# Results for crystals of space group C2: shear modulus and volume per atom

The table below lists the shear modulus and volume per atom of 13 crystals of space group C2, calculated with SevenNet-0+D3(BJ) in SevenNet. The column with the mean atomic mass is derived from the formula and not from any calculation.

| crystal | shear modulus (GPa) | mean atomic mass (u) | volume per atom (Å³) |
|---|---|---|---|
| Ge3CO8 | 29 | 29.8 | 12.4 |
| LuScSi2O7 | 65 | 35.3 | 12.0 |
| MgZn4CdO6 | 33 | 41.2 | 12.8 |
| Sn3CO8 | 34 | 41.3 | 12.7 |
| MgZn2Cd3O6 | 26 | 49.0 | 14.2 |
| K2GePbO4 | 14 | 52.8 | 17.6 |
| MgZnCd4O6 | 23 | 52.9 | 15.0 |
| Al3Ga4As7 | 30 | 63.2 | 22.8 |
| In4Cu3AgS8 | 14 | 63.4 | 21.7 |
| Zn6Te5Se | 14 | 92.4 | 27.2 |
| BiSbBr6 | 5 | 101.3 | 33.7 |
| Ga2In3Sb5 | 12 | 109.3 | 32.4 |
| ZnHg2Se3 | 11 | 117.2 | 24.6 |

The highest shear modulus in the table belongs to LuScSi2O7 (65 GPa), the lowest to BiSbBr6 (5 GPa). For most pairs of crystals, the one with the higher shear modulus has the smaller volume per atom. One counterexample is Al3Ga4As7, whose shear modulus of 30 GPa is higher than that of MgZnCd4O6 (23 GPa). Its volume per atom of 22.8 Å³ is nevertheless larger than the 15.0 Å³ found for MgZnCd4O6. Another counterexample is given by MgZn4CdO6 and Ge3CO8. With 33 GPa, the shear modulus of MgZn4CdO6 is higher than the 29 GPa of Ge3CO8, whereas the volume per atom of MgZn4CdO6, 12.8 Å³, is larger than that of Ge3CO8, 12.4 Å³. Averaged over the 7 crystals that contain oxygen, the shear modulus is 32 GPa. For the remaining crystals the mean is 14 GPa.